Table of band gap, volume per atom and density for crystals that contain bismuth

The values in this table are calculated band gap, volume per atom and density for 15 crystals that contain bismuth, obtained with PBEsol as implemented in Quantum ESPRESSO. The calculations do not settle which of these crystals can actually be made. Some of them exist only on paper.

\begin{tabular}{lrrr}
\hline
crystal & band gap (eV) & volume per atom (Å³) & density (g/cm³) \\
\hline
LaScInBiO6 (Pm) & 2.022 & 14.614 & 6.859 \\
HfCoBi (half-Heusler) & 1.012 & 19.114 & 12.927 \\
BaSrHf2Au4Bi4 (R3m) & 0.000 & 28.121 & 10.854 \\
Al4Bi3As (P-4m2) & 0.000 & 29.481 & 5.702 \\
GaBiO3 (Cm) & 2.011 & 12.898 & 8.412 \\
BaTa2Bi2O9 (I4/mmm) & 2.155 & 13.528 & 9.304 \\
Li2PbBiN (P4mm) & 0.000 & 18.970 & 7.774 \\
CoBiS3 (P4mm) & 0.000 & 19.366 & 6.244 \\
KHf2BiO6 (Fm-3m) & 0.961 & 13.614 & 8.551 \\
NaBi2 (cubic Laves) & 0.000 & 33.517 & 7.282 \\
TlBiTe2 (R-3m) & 0.179 & 33.757 & 8.222 \\
Sr2ScBiO6 (R-3) & 2.087 & 13.723 & 6.355 \\
La2BiN (P4/nmm) & 0.000 & 26.718 & 7.781 \\
Ta2PbBi2O9 (I4/mmm) & 1.911 & 13.373 & 10.032 \\
Ga2InBi2P (I-4m2) & 0.000 & 29.310 & 6.640 \\
\hline
\end{tabular}

- Splitting the table gives a mean band gap of 1.858 eV for the 6 crystals that contain oxygen and 0.132 eV for all others.
- Across the table, the volume per atom tends to be smaller in crystals whose band gap is larger.
- The tendency does not hold for TlBiTe2 and BaSrHf2Au4Bi4. Although the band gap of TlBiTe2, 0.179 eV, is larger than that of BaSrHf2Au4Bi4, 0.000 eV, its volume per atom of 33.757 Å³ is larger than the 28.121 Å³ of BaSrHf2Au4Bi4.